The following table gives the surface energy and minimum direct gap of 6 films that contain hydrogen, as calculated in SIESTA 5.4.2 with PBE.

```
crystal	crystal structure	film	surface energy (J/m²)	minimum direct gap (eV)
Sr2PH(11-20)	P3m1	8.8 Å	0.6	1.525
RbKH2(11-20)	R-3m	6.2 Å	0.3	2.307
LaH2F(11-20)	P6/mmm	4.1 Å	0.5	3.299
LiH(110)	rock salt	5.6 Å	0.8	3.388
CaH2(010)	Pnma	5.3 Å	0.7	3.508
BaHCl(100)	P4/nmm	8.8 Å	0.5	4.216
```

The minimum direct gap does not follow the surface energy in any clear way across this set. At the upper end of the surface energy values is LiH(110), with 0.8 J/m². At the lower end is RbKH2(11-20), with 0.3 J/m².